**The outward shift of the neighbours and maximum shift of a host atom of point defects in crystals that contain magnesium**

The table below lists the outward shift of the neighbours and maximum shift of a host atom of 16 point defects in crystals that contain magnesium, all calculated with PET-OMat-S in UPET.

| crystal | crystal structure | defect | mean outward shift of neighbours (Å) | max. shift of a host atom (Å) |
|---|---|---|---|---|
| Mg3Cd3Te5Se | P3m1 | Te vacancy (site 1 of 5), cell of 35 atoms | -0.44 | 1.161 |
| MgZnCd2TeS3 | Pm | S vacancy (next to 1 Cd, 2 Mg and 1 Zn), cell of 31 atoms | -0.21 | 0.677 |
| MgZn2Hg3S6 | P3m1 | Zn-on-Hg antisite (site 3 of 3), cell of 36 atoms | -0.19 | 0.193 |
| MgZn2CdSe4 | P-42m | Mg vacancy, cell of 31 atoms | -0.14 | 0.190 |
| MgS | rock salt | S vacancy, cell of 53 atoms | -0.05 | 0.049 |
| Mg2Ge | antifluorite | Ge vacancy, cell of 23 atoms | -0.03 | 0.025 |
| MgO | P6_3/mmc | O vacancy, cell of 31 atoms | 0.01 | 0.042 |
| MgZrInC | P-6m2 | In-on-Mg antisite, cell of 32 atoms | 0.02 | 0.052 |
| MgSb2O6 | P4_2/mnm | Sb vacancy, cell of 35 atoms | 0.07 | 0.145 |
| Mg2AlIn3O8 | R-3m | In-on-Mg antisite, cell of 28 atoms | 0.07 | 0.084 |
| Mg8SeS7 | P3m1 | Mg vacancy (site 7 of 8), cell of 47 atoms | 0.10 | 0.105 |
| MgAl2Ga2CdO8 | Imm2 | Mg-on-Al antisite, cell of 28 atoms | 0.13 | 0.187 |
| Mg4ZnO5 | R-3m | Mg vacancy (site 1 of 2), cell of 39 atoms | 0.13 | 0.153 |
| Mg2CoO4 | spinel | Mg vacancy, cell of 27 atoms | 0.14 | 0.176 |
| Mg4Si3SnN8 | C2 | Sn-on-Mg antisite (site 1 of 3), cell of 32 atoms | 0.21 | 0.296 |
| Mg2SiSnN4 | I-4 | Mg vacancy (site 2 of 2), cell of 31 atoms | 0.22 | 0.223 |

The maximum shift of a host atom does not follow the outward shift of the neighbours in any evident way here. Grouping the table shows a difference in outward shift of the neighbours: a mean of -0.17 Å for the 4 crystals that contain cadmium, and 0.06 Å for the rest. The values of outward shift of the neighbours span the interval between the Te vacancy in Mg3Cd3Te5Se, at -0.44 Å, and the Mg vacancy in Mg2SiSnN4, at 0.22 Å.